**Crystals that contain manganese: calculated maximum zone-centre phonon frequency without LO shift, net spin moment per atom, minimum optical phonon frequency and formation energy**

Using PBEsol in the unnamed code, we computed the maximum zone-centre phonon frequency without LO shift, net spin moment per atom, minimum optical phonon frequency and formation energy of 9 crystals that contain manganese. The table summarizes what came out.

```
crystal,structure,"max. phonon at Γ, no LO shift (cm⁻¹)",net moment per atom (μB),min. optical phonon at Γ (cm⁻¹),formation energy (eV/atom)
MnAg2N2,P-3m1,559.7,0.478,-101.5,0.279
BaMn2Pb2,I4/mmm,190.2,0.000,-28.0,0.073
LuMn2,cubic Laves,291.5,0.167,101.8,-0.016
Mn2GaAgTe4,I-42m,198.0,1.225,35.9,-0.054
MnNi2Sb,Heusler,204.6,0.964,131.7,-0.103
Mn5CoSi6,Immm,476.8,0.658,117.1,-0.341
Mn3AlPt4,Im-3m,255.3,1.622,38.9,-0.403
MnSnO3,R3c,619.7,0.000,113.2,-1.529
Ti2MnPbO6,P4/mmm,811.8,0.500,-195.0,-2.211
```

The maximum zone-centre phonon frequency without LO shift and the net spin moment per atom of these crystals do not follow each other in any clear way.

Negative entries in the frequency table are the usual shorthand for imaginary phonon frequencies. Any structure that shows one is not stable in this form.